The following table holds results for 8 crystals with the rock-salt structure, namely their Fermi velocity, volume per atom and density of states near the Fermi level. These were computed with r2SCAN+rVV10 in VASP 6.6.1. The mean atomic mass is taken from the formula of each crystal and does not come from the calculations.

| crystal | mean Fermi velocity (×10⁵ m/s) | volume per atom (Å³) | mean atomic mass (u) | DOS within 0.2 eV of the Fermi level (states/eV per atom) |
|---|---|---|---|---|
| YSe | 8.658 | 23.67 | 83.94 | 0.5 |
| PdTe | 10.057 | 21.36 | 117.01 | 0.6 |
| SnP | 13.979 | 21.21 | 74.84 | 0.3 |
| ScS | 7.588 | 17.60 | 38.51 | 0.5 |
| GaS | 8.920 | 17.54 | 50.89 | 0.4 |
| FeS | 2.176 | 15.43 | 43.95 | 1.1 |
| VO | 4.240 | 9.03 | 33.47 | 1.2 |
| VC | 4.917 | 8.88 | 31.48 | 0.5 |

Of the crystals in the table, YSe has the largest volume per atom, at 23.67 Å³, and VC has the smallest, at 8.88 Å³. As a general tendency, the volume per atom and the mean atomic mass rise together: crystals whose volume per atom is larger usually have a higher mean atomic mass. This does not hold for YSe and PdTe. Although YSe has the larger volume per atom of the two (23.67 Å³ against 21.36 Å³), its mean atomic mass is lower, at 83.94 u against 117.01 u.